Aluminium vacancies in crystals that contain nitrogen: maximum gap near the Fermi level and outward shift of the neighbours

For 7 aluminium vacancies in crystals that contain nitrogen, the maximum gap near the Fermi level and outward shift of the neighbours were calculated with r2SCAN, using VASP 6.6.1, and are given below.

```
crystal     crystal structure                                      defect  max. gap near the Fermi level (eV)  mean outward shift of neighbours (Å)
Al6PN5                     Cm  Al vacancy (site 2 of 6), cell of 35 atoms                               1.016                                  0.21
Al5GaN6                  P3m1  Al vacancy (site 1 of 5), cell of 47 atoms                               1.935                                  0.21
Al5InN6                    Cm  Al vacancy (site 4 of 5), cell of 35 atoms                               1.886                                  0.22
Al3Ga2InN6                 Cm  Al vacancy (site 2 of 3), cell of 35 atoms                               1.347                                  0.23
ScAl2Ga3N6                 Cm  Al vacancy (site 1 of 2), cell of 35 atoms                               1.648                                  0.24
Al2InN3                Cmc2_1  Al vacancy (site 1 of 2), cell of 23 atoms                               0.549                                  0.24
Sc3Al4GaN8                 Cm  Al vacancy (site 1 of 4), cell of 31 atoms                               1.891                                  0.54
```

No clear relation between the outward shift of the neighbours and the maximum gap near the Fermi level was seen in this table.